The table below gives the density of states near the Fermi level and work function of 13 films that contain titanium, as calculated with rev-vdW-DF2 in CP2K. Before these calculations, the structures were relaxed with PBEsol.

| crystal | crystal structure | film | DOS within 0.2 eV of the Fermi level (states/eV per atom) | work function (eV) |
|---|---|---|---|---|
| TiO(100) | C2/m | 5.3 Å | 0.656 | 3.0 |
| Ti2N(001) | I4_1/amd | 6.6 Å | 0.668 | 3.7 |
| Hf3TiAl4(110) | – | 12 Å, Ti at the surface | 1.029 | 3.7 |
| Ti2SeS(100) | Imm2 | 9.9 Å | 0.749 | 3.9 |
| Ti5Te2Se3(11-20) | – | 8 Å, Te at the surface | 0.900 | 4.2 |
| Ti2Si3Ge(001) | P2/c | 6.4 Å | 0.803 | 4.2 |
| Ti2CN(10-10) | R-3m | 5.2 Å | 0.647 | 4.2 |
| TiAl2Cu(110) | P4/mmm | 4.0 Å | 0.909 | 4.2 |
| TiWSi2Ge2(110) | F222 | 4.1 Å | 0.343 | 4.3 |
| Ti4ZnAs4Se(001) | I4/mmm | 10.1 Å | 0.737 | 4.3 |
| Ti2FeCo(110) | – | 8 Å, Co at the surface | 0.526 | 4.5 |
| TiFe(110) | – | 8 Å, Fe at the surface | 0.907 | 4.7 |
| Ti2FeOs(110) | – | 8 Å, Os at the surface | 0.826 | 5.1 |

The highest density of states near the Fermi level in the table is found for Hf3TiAl4(110) (1.029 states/eV per atom), and the lowest for TiWSi2Ge2(110) (0.343 states/eV per atom). No clear relation between the density of states near the Fermi level and the work function can be seen in this table. The density of states near the Fermi level is almost equal for TiO(100) (0.656 states/eV per atom) and Ti2CN(10-10) (0.647 states/eV per atom), whereas the work function differs clearly, at 3.0 eV against 4.2 eV.